The following table contains calculated values of maximum zone-centre phonon frequency without LO shift, density, minimum optical phonon frequency and mean nearest-neighbour distance for 12 crystals of space group Pmmm. The calculations were carried out in CP2K with PBE.

| crystal | max. phonon at Γ, no LO shift (cm⁻¹) | density (g/cm³) | min. optical phonon at Γ (cm⁻¹) | mean nearest-neighbour distance (Å) |
|---|---|---|---|---|
| CsKPdBr4 | 237.8 | 3.50 | 44 | 2.823 |
| Cs2Ge2I3Br3 | 120.8 | 4.28 | -139 | 3.120 |
| CsPbI2Cl | 90.9 | 4.57 | -34 | 3.288 |
| Ti2NbVSi4 | 407.4 | 5.02 | 53 | 2.554 |
| TiMoSi2 | 421.3 | 5.75 | -106 | 2.569 |
| AlCoCu | 410.9 | 5.78 | 108 | 2.402 |
| Zr2SiGe | 314.5 | 6.20 | 87 | 2.753 |
| SnPb3Se2S2 | 189.3 | 7.09 | -78 | 3.028 |
| HfTiSi2 | 353.5 | 7.28 | 43 | 2.695 |
| TiTaSi2 | 390.8 | 7.78 | -53 | 2.598 |
| ZrTaGe2 | 280.5 | 9.51 | 19 | 2.717 |
| TiTaW2 | 276.5 | 14.99 | 126 | 2.769 |

In general, the maximum zone-centre phonon frequency without LO shift tends to be lower where the mean nearest-neighbour distance is larger. This is a tendency, not a strict rule. An exception to this tendency is formed by TiMoSi2 and Ti2NbVSi4. The mean nearest-neighbour distance of TiMoSi2 is larger (2.569 Å against 2.554 Å), yet its maximum zone-centre phonon frequency without LO shift (421.3 cm⁻¹) is higher than that of Ti2NbVSi4 (407.4 cm⁻¹). Of all crystals in the table, CsPbI2Cl has the largest mean nearest-neighbour distance, 3.288 Å, while AlCoCu has the smallest mean nearest-neighbour distance, 2.402 Å.

With PBE, the volume is usually overestimated slightly. As a result, the density is usually slightly too low. In the table of phonon frequencies, a negative value is used to stand for an imaginary frequency. Such a frequency indicates that the structure is not stable in this form.